Results for crystals of four elements: density and volume per atom

For 10 crystals of four elements, the table gives the density and volume per atom as we calculate them with PET-OMat-S, using UPET. Unlike the other columns, the mean atomic mass follows directly from the formula.

```
crystal     structure  mean atomic mass (u)  density (g/cm³)  volume per atom (Å³)
Sc2AlInN4        P3m1                    36             4.29                13.930
Ca2ScTaO6      P4/mmm                    40             5.06                13.191
LaNiBN         P4/nmm                    56             7.07                13.052
Cs2TlBiBr6      Fm-3m                   116             4.33                44.392
CsRbTl2Cl6      F-43m                    84             3.87                35.998
Zr6HfTiN8        P2/m                    55             7.80                11.787
Zr2Hf3CN4         R3m                    79            10.84                12.041
Sr2NbGaN4        P4mm                    49             5.27                15.510
TiNiBi2S6          R3                    72             5.51                21.624
SnPb2TeS2        I4mm                   121             6.53                30.740
```

Crystals with a higher density mostly have a smaller volume per atom. The tendency does not hold for SnPb2TeS2 and Sc2AlInN4. Although SnPb2TeS2 has the higher density of the two, 6.53 g/cm³ against 4.29 g/cm³, its volume per atom of 30.740 Å³ is larger than the 13.930 Å³ of Sc2AlInN4. Density divides mean atomic mass by volume per atom, and SnPb2TeS2 wins on mass: 121 u against 36 u for Sc2AlInN4. That is why it is denser despite its larger volume per atom. The 5 crystals that contain nitrogen have a mean volume per atom of 13.264 Å³, the others one of 29.189 Å³. A close match in density (4.29 g/cm³ for Sc2AlInN4, 4.33 g/cm³ for Cs2TlBiBr6) does not carry over to the volume per atom, which is 13.930 Å³ for Sc2AlInN4 and 44.392 Å³ for Cs2TlBiBr6. The volume per atom is largest for Cs2TlBiBr6, at 44.392 Å³, and smallest for Zr6HfTiN8, at 11.787 Å³.

Calculations of this kind do not show whether all of these crystals can be made, and some exist only on paper.